## Films with (001) faces: net spin moment per atom, surface energy and work function

The table below lists 11 films with (001) faces with their net spin moment per atom, surface energy and work function. All values were calculated with PBEsol in Quantum ESPRESSO.

```
crystal	crystal structure	film	net moment per atom (μB)	surface energy (J/m²)	work function (eV)
CrAl2FeGe2(001)	P-4m2	23.0 Å	0.50	1.5	4.5
Co(001)	fcc	12.1 Å	1.70	3.0	4.8
FeCo(001)	Imma	15.9 Å	2.22	2.6	5.0
Fe4Co(001)	I4/mmm	7.0 Å	2.55	3.0	4.0
Co2Rh(001)	Immm	15.4 Å	1.42	2.7	4.5
Mn2Co(001)	Fmmm	18.0 Å	1.49	3.3	5.0
CrF2(001)	P2_1/c	11.8 Å	1.33	0.9	4.4
MnP(001)	Pnma	8.7 Å	0.81	2.4	5.0
V(001)	bcc	5.9 Å	0.36	2.9	3.8
Fe(001)	bcc	12.9 Å	2.42	3.0	4.1
CoS2(001)	Pa-3	8.1 Å	0.00	0.5	4.9
```

- On the whole, a higher surface energy goes with a larger net spin moment per atom in this table. Expect some exceptions.
- Compare V(001) with CrF2(001): V(001) has a higher surface energy (2.9 J/m² versus 0.9 J/m²), and still its net spin moment per atom of 0.36 μB is smaller than the 1.33 μB of CrF2(001).
- Mn2Co(001) comes out on top in surface energy, at 3.3 J/m², while CoS2(001) sits at the bottom with 0.5 J/m².